The table below lists the formation energy, transverse speed of sound and longitudinal speed of sound of 11 crystals that contain titanium, calculated with BEEF-vdW in VASP. The mean atomic mass is not a calculated result. It follows directly from the formula.

```
crystal        structure  formation energy (eV/atom)  transverse speed of sound (km/s)  mean atomic mass (u)  longitudinal speed of sound (km/s)
Ti4C3N             Pm-3m                       -1.11                             6.251                  30.2                               10.17
Ti3CrN4            Pm-3m                       -1.35                             5.545                  31.5                                9.39
TiCr3N4            Pm-3m                       -0.70                             5.275                  32.5                                8.77
TiAl              P4/mmm                       -0.42                             4.276                  37.4                                7.37
TiZn2GeO6             R3                       -1.95                             3.871                  34.7                                7.12
TiNbAl2           P4/mmm                       -0.37                             3.690                  48.7                                6.69
TiNi3         Cu3Au type                       -0.45                             3.421                  56.0                                6.24
Ti3Cu              Pm-3n                       -0.03                             3.040                  51.8                                5.83
Ti4Pd3PtGe4        P-43m                       -0.58                             2.426                  83.0                                4.95
Ti4PdPt3Ge4        P-43m                       -0.71                             2.372                  97.8                                4.76
TiZnCu2Se2S2        Fmm2                       -0.70                             2.094                  57.8                                4.46
```

The transverse speed of sound and the longitudinal speed of sound put these crystals in one and the same order. This holds for every crystal in the table.